## Crystals of space group P3m1: volume per atom, transverse speed of sound, elastic constant C12 and Young's modulus

The table lists the volume per atom, transverse speed of sound, elastic constant C12 and Young's modulus of 8 crystals of space group P3m1, calculated with PBEsol in VASP.

```
crystal     volume per atom (Å³)  transverse speed of sound (km/s)  C12 (GPa)  Young's modulus (GPa)
MgCd2Te2Se                31.641                             1.658      33.27                   38.0
HgZnTe2                   31.185                             1.575      34.66                   45.7
Mg3Te2S                   29.438                             1.952      30.73                   35.0
GaAlSb2                   28.935                             2.444      35.12                   73.7
Ge2SnS3                   20.724                             2.361      25.78                   68.4
Ga2BAs3                   19.595                             3.149      45.84                  129.9
HfWSi                     17.379                             1.721     119.37                  103.0
Al2GaB3N6                  8.315                             5.935     166.00                  356.1
```

The Young's modulus tends to fall as the volume per atom rises. Compare MgCd2Te2Se with Mg3Te2S: the volume per atom is 31.641 Å³ and 29.438 Å³ respectively, so MgCd2Te2Se has the larger volume per atom, yet its Young's modulus is higher (38.0 GPa against 35.0 GPa).